The table lists band gaps for 10 crystals of space group Pnma, calculated with PBEsol in CP2K. All structures had been relaxed with PBE before these calculations. The mean atomic mass derives from the composition alone and was not part of the calculations.

| crystal | band gap (eV) | mean atomic mass (u) |
|---|---|---|
| GaAu | 0.0 | 133.35 |
| Pd2Ge | 0.0 | 95.16 |
| NiSi | 0.0 | 43.39 |
| TlAgSe | 0.5 | 130.41 |
| TaTlS3 | 0.5 | 96.30 |
| KSn3P3 | 1.0 | 69.74 |
| HfPbS3 | 1.4 | 96.37 |
| SrI2 | 3.6 | 113.81 |
| LaLuO3 | 4.4 | 72.38 |
| LaYO3 | 4.7 | 55.16 |

A relation between band gap and mean atomic mass cannot be made out from these values.